**Crystals of space group C2: calculated formation energy, net spin moment per atom and band gap on the k-point mesh**

The table below lists the formation energy, net spin moment per atom and band gap on the k-point mesh of 8 crystals of space group C2, calculated with PBE+U in VASP. A gap below 0.1 eV counts as zero. Unlike the other columns, the mean atomic mass is obtained from the formula rather than from the calculations.

| crystal | mean atomic mass (u) | formation energy (eV/atom) | net moment per atom (μB) | gap on the k-point mesh (eV) |
|---|---|---|---|---|
| SrMnZnF7 | 34.09 | -3.13 | 0.400 | 1.52 |
| NaMgCoF6 | 24.47 | -2.94 | 0.148 | 1.99 |
| BaFePO5 | 38.02 | -2.68 | 0.208 | 2.43 |
| K2CdCoF6 | 36.35 | -2.67 | 0.300 | 2.80 |
| Zn2CrP2O9 | 27.76 | -2.29 | 0.143 | 0.92 |
| SrLaFe4O7 | 43.22 | -2.19 | 0.000 | 0.49 |
| Fe3NiBi8O16 | 76.93 | -1.54 | 0.071 | 1.59 |
| ZnNiTe3O8 | 48.84 | -1.53 | 0.000 | 3.31 |

The table shows a tendency for the formation energy to be lower in crystals whose net spin moment per atom is larger. One counterexample is K2CdCoF6, whose net spin moment per atom of 0.300 μB is larger than that of NaMgCoF6 (0.148 μB). Its formation energy of -2.67 eV/atom is nevertheless higher than the -2.94 eV/atom found for NaMgCoF6.

Calculations of this kind do not show whether all of these crystals can be made, and some of them exist only on paper.